Calculations with PBE, carried out in CP2K 2026.2, give the density of states near the Fermi level and Fermi velocity of the 11 crystals of space group R3m listed below. No calculation is needed for the mean atomic mass, which is given by the formula.

<table>
<tr><th>crystal</th><th>DOS within 0.2 eV of the Fermi level (states/eV per atom)</th><th>mean Fermi velocity (×10⁵ m/s)</th><th>mean atomic mass (u)</th></tr>
<tr><td>SnPbBiP</td><td>0.39</td><td>7.252</td><td>141.47</td></tr>
<tr><td>InAuSb2</td><td>0.66</td><td>5.762</td><td>138.83</td></tr>
<tr><td>HgRuBiP</td><td>0.60</td><td>4.837</td><td>135.40</td></tr>
<tr><td>CdRuBiP</td><td>0.56</td><td>5.053</td><td>113.36</td></tr>
<tr><td>ZnRuBiP</td><td>0.52</td><td>5.958</td><td>101.60</td></tr>
<tr><td>GaAuSeS</td><td>0.43</td><td>6.153</td><td>94.43</td></tr>
<tr><td>TaNbSiC</td><td>0.66</td><td>5.018</td><td>78.49</td></tr>
<tr><td>ZrTaC2</td><td>0.38</td><td>4.725</td><td>74.05</td></tr>
<tr><td>TiTaAlC</td><td>0.33</td><td>3.648</td><td>66.95</td></tr>
<tr><td>VGaGeC</td><td>0.64</td><td>4.001</td><td>51.33</td></tr>
<tr><td>CaSiGe</td><td>0.18</td><td>4.361</td><td>46.93</td></tr>
</table>

The Fermi velocity spans from 3.648 ×10⁵ m/s for TiTaAlC up to 7.252 ×10⁵ m/s for SnPbBiP. A tendency can be seen for the Fermi velocity to be higher in crystals whose mean atomic mass is higher. Compared with GaAuSeS, HgRuBiP has the higher mean atomic mass (135.40 u against 94.43 u). Even so, its Fermi velocity is lower: 4.837 ×10⁵ m/s against 6.153 ×10⁵ m/s. Another counterexample is provided by TiTaAlC and CaSiGe. With 66.95 u, TiTaAlC has a higher mean atomic mass than CaSiGe, which has 46.93 u, but the Fermi velocity of TiTaAlC, 3.648 ×10⁵ m/s, is lower than that of CaSiGe, 4.361 ×10⁵ m/s. Taken on their own, the 4 crystals that contain carbon give a mean Fermi velocity of 4.348 ×10⁵ m/s, against 5.625 ×10⁵ m/s for the rest.